### Volume per atom and density across crystals that contain tungsten

This covers 9 crystals that contain tungsten. For each one the table gives volume per atom and density, calculated with SevenNet-0+D3(BJ) in SevenNet 0.13.0.

| crystal | structure | volume per atom (Å³) | density (g/cm³) |
|---|---|---|---|
| HfWSi2O8 | Imm2 | 10.1 | 7.47 |
| HfWO5 | Pmn2_1 | 14.5 | 7.25 |
| WO3 | Cmcm | 16.2 | 5.95 |
| W3MoS8 | R3m | 17.3 | 7.22 |
| W4SeS7 | P3m1 | 17.7 | 8.12 |
| WSeS | Cm | 18.8 | 8.68 |
| W2Se3S | Cm | 19.5 | 9.03 |
| WMoSe4 | C2/m | 20.1 | 8.20 |
| W4TeSe7 | P3m1 | 20.7 | 9.44 |

There is a rough trend. A higher density mostly comes with a larger volume per atom. Compare HfWSi2O8 with WO3. HfWSi2O8 has a higher density (7.47 g/cm³ against 5.95 g/cm³). Its volume per atom, though, is smaller: 10.1 Å³ against 16.2 Å³. Density is the mean atomic mass divided by the volume per atom. With mass in u and volume in Å³, multiply by 1.6605 to get g/cm³. The volume per atom ranges from 10.1 Å³ for HfWSi2O8 to 20.7 Å³ for W4TeSe7. Of these crystals, 3 contain oxygen. Their mean volume per atom is 13.6 Å³, against 19.0 Å³ for the rest.